**Calculated elastic constant C12, phonon-limited resistivity at 300 K and elastic constant C13 for crystals of space group P4/mmm**

Listed are 8 crystals of space group P4/mmm with their elastic constant C12, phonon-limited resistivity at 300 K and elastic constant C13, as calculated with PBEsol in the unnamed code.

| crystal | C12 (GPa) | resistivity from phonons at 300 K (μΩ cm) | C13 (GPa) |
|---|---|---|---|
| TaNbMo2 | 158.3 | 4.45 | 152 |
| TaMo2 | 163.3 | 4.61 | 165 |
| TiAl5Co | 50.5 | 11.91 | 66 |
| TaAl3Ni2 | 99.2 | 14.06 | 140 |
| WMoSi2Ge2 | 120.9 | 17.53 | 95 |
| HfMoSi4 | 123.8 | 20.33 | 102 |
| TiRu2Ge | 168.9 | 26.44 | 146 |
| Ti3AlCu2 | 107.5 | 28.68 | 118 |

TaMo2 has the highest elastic constant C13 in the table, 165 GPa. The lowest elastic constant C13, 66 GPa, belongs to TiAl5Co. In most cases, the elastic constant C13 increases as the elastic constant C12 does.

An exception: the elastic constant C12 of WMoSi2Ge2 is higher than that of TaAl3Ni2 (120.9 GPa against 99.2 GPa), whereas its elastic constant C13 is lower (95 GPa against 140 GPa). The 3 crystals that contain tantalum have a mean elastic constant C13 of 152 GPa, the others one of 105 GPa.